We report the mean nearest-neighbour distance, density and maximum zone-centre phonon frequency without LO shift of 11 crystals that contain strontium. All values were obtained from PBE+D3(BJ) calculations performed with the unnamed plane-wave code.

<table>
<tr><th>crystal</th><th>mean nearest-neighbour distance (Å)</th><th>density (g/cm³)</th><th>max. phonon at Γ, no LO shift (cm⁻¹)</th></tr>
<tr><td>SrHgPBr (Pmm2)</td><td>2.7630</td><td>5.67</td><td>330</td></tr>
<tr><td>Sr2CaCu2Sb2O8 (I4/mmm)</td><td>2.1167</td><td>5.60</td><td>720</td></tr>
<tr><td>SrBiS2F (P4/nmm)</td><td>2.5643</td><td>5.59</td><td>371</td></tr>
<tr><td>SrO (P4/nmm)</td><td>2.4384</td><td>5.16</td><td>373</td></tr>
<tr><td>Sr2CaCu2As2O8 (I4/mmm)</td><td>2.0511</td><td>5.12</td><td>725</td></tr>
<tr><td>SrZrBr2O2 (P4mm)</td><td>2.4926</td><td>5.08</td><td>521</td></tr>
<tr><td>SrIF (P4/nmm)</td><td>2.8107</td><td>4.92</td><td>281</td></tr>
<tr><td>SrSe2 (I4/mmm)</td><td>2.6894</td><td>4.78</td><td>254</td></tr>
<tr><td>SrPbAsI (Pmm2)</td><td>2.9396</td><td>4.56</td><td>178</td></tr>
<tr><td>SrPbAsBr (Pmm2)</td><td>2.8714</td><td>4.42</td><td>180</td></tr>
<tr><td>SrPbPI (Pmm2)</td><td>2.8786</td><td>4.35</td><td>273</td></tr>
</table>

Crystals with a larger mean nearest-neighbour distance tend to have a lower maximum zone-centre phonon frequency without LO shift. A counterexample is given by SrIF and SrSe2. With a mean nearest-neighbour distance of 2.8107 Å, SrIF exceeds SrSe2 (2.6894 Å) in this respect, but its maximum zone-centre phonon frequency without LO shift, 281 cm⁻¹, is higher than the 254 cm⁻¹ found for SrSe2. Of all entries, SrPbAsI shows the largest mean nearest-neighbour distance, 2.9396 Å, whereas the mean nearest-neighbour distance of Sr2CaCu2As2O8, 2.0511 Å, is the smallest.